Mean nearest-neighbour distance and density of crystals that contain boron

The table lists mean nearest-neighbour distance and density for 13 crystals that contain boron. All values were calculated with RPBE in SIESTA.

```
crystal    structure  mean nearest-neighbour distance (Å)  density (g/cm³)
InB6Sb7          R3m                                2.360             5.58
BSb      zinc blende                                2.314             5.77
Ru2BSb          P2_1                                2.252             8.60
AgBS2          I-42d                                2.134             4.48
AlBP2           P3m1                                2.113             2.50
BAs      zinc blende                                2.110             4.92
BP          wurtzite                                1.981             2.87
Mg3B5C          Amm2                                1.981             2.70
In3B5C          Amm2                                1.976             5.63
ReB2            Pmmn                                1.954            12.36
YNi2B2C       I4/mmm                                1.878             5.95
Pt2BC2        I4/mmm                                1.742            13.01
BN          wurtzite                                1.572             3.42
```

No consistent trend links the density to the mean nearest-neighbour distance across these crystals. At 13.01 g/cm³, the density of Pt2BC2 is the highest in the table. The lowest is that of AlBP2, at 2.50 g/cm³.